### Crystals of space group Cm that contain sulfur compared by band gaps

The table lists band gaps for 14 crystals of space group Cm that contain sulfur, calculated with r2SCAN in GPAW. Mean atomic masses come from the chemical formulas, not from the calculations.

| crystal | band gap (eV) | mean atomic mass (u) |
|---|---|---|
| SnPb2Te2S | 0.6 | 136.7 |
| Pb2Sb2Te3S2 | 0.3 | 122.8 |
| Sn2Pb3Se4S | 0.2 | 120.7 |
| Ge3Sn2Te3S2 | 0.6 | 90.2 |
| ZnCdHgS3 | 1.1 | 79.1 |
| Cu2HgGeSeS3 | 0.2 | 71.9 |
| Mg3HgSe2S2 | 1.8 | 61.9 |
| ZnBeTeS | 2.1 | 58.5 |
| Mg3CdSe2S2 | 2.8 | 50.9 |
| Mg3ZnSe3S | 2.8 | 50.9 |
| Mg3ZnSe2S2 | 2.9 | 45.0 |
| MgZn2S3 | 3.0 | 41.9 |
| Mg3ZnSeS3 | 3.2 | 39.2 |
| MgZnS2 | 3.4 | 38.5 |

The band gap decreases at each step down the group: Mg3ZnSe2S2 2.9 eV, Mg3CdSe2S2 2.8 eV, Mg3HgSe2S2 1.8 eV. On the whole, the band gap is smaller for crystals whose mean atomic mass is higher. Not every pair fits. Although the mean atomic mass of SnPb2Te2S is higher than that of Cu2HgGeSeS3 (136.7 u, 71.9 u), its band gap, 0.6 eV, is larger than the 0.2 eV of Cu2HgGeSeS3. If the table is split, the 7 crystals that contain magnesium come to a mean band gap of 2.8 eV, the rest to 0.7 eV.